The following table gives the work function and surface energy for 10 films that contain indium. Every entry is the result of a PBE calculation performed with Quantum ESPRESSO 7.5.

| crystal | crystal structure | film | work function (eV) | surface energy (J/m²) |
|---|---|---|---|---|
| In3AsP2(110) | P4mm | 11.3 Å | 4.237 | 0.29 |
| InTl(10-10) | R-3m | 5.0 Å | 3.860 | 0.32 |
| ZnIn2(101) | I4/mcm | 10.8 Å | 3.926 | 0.47 |
| InSe(010) | Pnnm | 5.6 Å | 4.744 | 0.47 |
| Ga2In3(100) | I4/mmm | 3.4 Å | 4.015 | 0.49 |
| In2Ni(101) | I4/mcm | 6.3 Å | 4.185 | 0.69 |
| InS(010) | Pnnm | 10.7 Å | 4.281 | 0.71 |
| Al3InCu2(110) | Fmm2 | 6.6 Å | 4.361 | 0.85 |
| Sc3In2N5(100) | C2/m | 14.0 Å | 5.048 | 2.14 |
| ScGaInN3(100) | P2_1/m | 16.7 Å | 5.085 | 2.30 |

The largest work function in the table belongs to ScGaInN3(100) and the smallest to InTl(10-10). I find that work function and surface energy tend to rise together: where the work function is larger, the surface energy is usually higher as well. A counterexample: In3AsP2(110) (work function 4.237 eV, surface energy 0.29 J/m²) and ZnIn2(101) (work function 3.926 eV, surface energy 0.47 J/m²). The work function of In3AsP2(110) is larger, yet its surface energy is lower. I find another exception in InSe(010) and In2Ni(101). With a work function of 4.744 eV, InSe(010) exceeds In2Ni(101) (4.185 eV), but the surface energy of InSe(010), 0.47 J/m², is lower than the 0.69 J/m² found for In2Ni(101).